We ran PBEsol in VASP on 6 crystals that contain lead. What came out is the transverse speed of sound, refractive index and longitudinal speed of sound you see in the table.

```json
[
  {"crystal": "MoPbO4", "structure": "I4_1/a", "transverse speed of sound (km/s)": 2.0, "long-wavelength refractive index": 2.346, "longitudinal speed of sound (km/s)": 3.988},
  {"crystal": "BaSn2PbO6", "structure": "Amm2", "transverse speed of sound (km/s)": 3.1, "long-wavelength refractive index": 2.304, "longitudinal speed of sound (km/s)": 5.425},
  {"crystal": "SnPbO3", "structure": "cubic perovskite", "transverse speed of sound (km/s)": 3.1, "long-wavelength refractive index": 2.502, "longitudinal speed of sound (km/s)": 5.505},
  {"crystal": "Sr2HfPbO6", "structure": "Fm-3m", "transverse speed of sound (km/s)": 3.1, "long-wavelength refractive index": 2.174, "longitudinal speed of sound (km/s)": 5.737},
  {"crystal": "Ba2ZrPbO6", "structure": "Fm-3m", "transverse speed of sound (km/s)": 3.3, "long-wavelength refractive index": 2.279, "longitudinal speed of sound (km/s)": 5.797},
  {"crystal": "PbTiO3", "structure": "cubic perovskite", "transverse speed of sound (km/s)": 3.4, "long-wavelength refractive index": 2.939, "longitudinal speed of sound (km/s)": 6.208}
]
```

For the longitudinal speed of sound, the two ends are PbTiO3 at 6.208 km/s and MoPbO4 at 3.988 km/s. Put the longitudinal speed of sound next to the transverse speed of sound. Mostly, when one goes up, so does the other.